**Point defects in crystals that contain arsenic and their calculated maximum gap near the Fermi level, distance to the site's neighbours and change in volume per atom**

We list below the maximum gap near the Fermi level, distance to the site's neighbours and change in volume per atom of 15 point defects in crystals that contain arsenic. None of these numbers is measured: all come from r2SCAN calculations run in VASP.

\begin{tabular}{lrrrrr}
\hline
crystal & crystal structure & defect & max. gap near the Fermi level (eV) & mean distance to neighbours (Å) & change in volume (\%) \\
\hline
Li4Zn4As3P & P-43m & Te-doped, cell of 24 atoms & 0.9 & 2.79 & 4.7 \\
SrCd2As2 & P-3m1 & In-doped, cell of 30 atoms & 0.3 & 2.76 & 1.1 \\
AlInAsP & Pmm2 & Pb-doped, cell of 32 atoms & 0.7 & 2.75 & 2.8 \\
Sr3AlAs3 & Cmce & Hg-doped, cell of 28 atoms & 1.1 & 2.70 & 1.4 \\
InAs & I-4m2 & 25\% Cd, −1.5\% biaxial strain in the (001) plane & 0.2 & 2.63 & 0.2 \\
Al4As3P & Pmm2 & Sn-doped, cell of 32 atoms & 1.2 & 2.60 & 1.8 \\
SrAgAs & P6\_3/mmc & Mg-doped, cell of 24 atoms & 0.3 & 2.58 & 0.8 \\
Al2Ga3As5 & R3m & Sn-doped, cell of 30 atoms & 0.6 & 2.58 & 1.7 \\
Al2AsP & Cm & 8.33\% Cd & 1.4 & 2.58 & 1.6 \\
Ga3As2P & Cm & 5.56\% Cd & 1.1 & 2.56 & 1.1 \\
AgHgAsS3 & Cc & 25\% Li & 1.5 & 2.51 & -3.0 \\
MgGeAs2 & I-42d & Ga-doped, cell of 32 atoms & 1.2 & 2.45 & 0.1 \\
Al4SbAs3 & P-43m & P-doped, cell of 32 atoms & 1.3 & 2.39 & -2.4 \\
BAs & zinc blende & 3.7\% Te & 1.3 & 2.22 & 1.1 \\
B12AsP & R3m & Si-doped, cell of 56 atoms & 2.3 & 2.01 & 2.0 \\
\hline
\end{tabular}

Crystals with a larger maximum gap near the Fermi level mostly have a smaller distance to the site's neighbours. Te-doped Li4Zn4As3P and InAs with 25% Cd go against this. Although Te-doped Li4Zn4As3P has the larger maximum gap near the Fermi level of the two (0.9 eV and 0.2 eV), its distance to the site's neighbours of 2.79 Å is larger than the 2.63 Å of InAs with 25% Cd. Averaged over the 3 crystals that contain strontium, the maximum gap near the Fermi level is 0.6 eV, compared with 1.1 eV for the remaining crystals.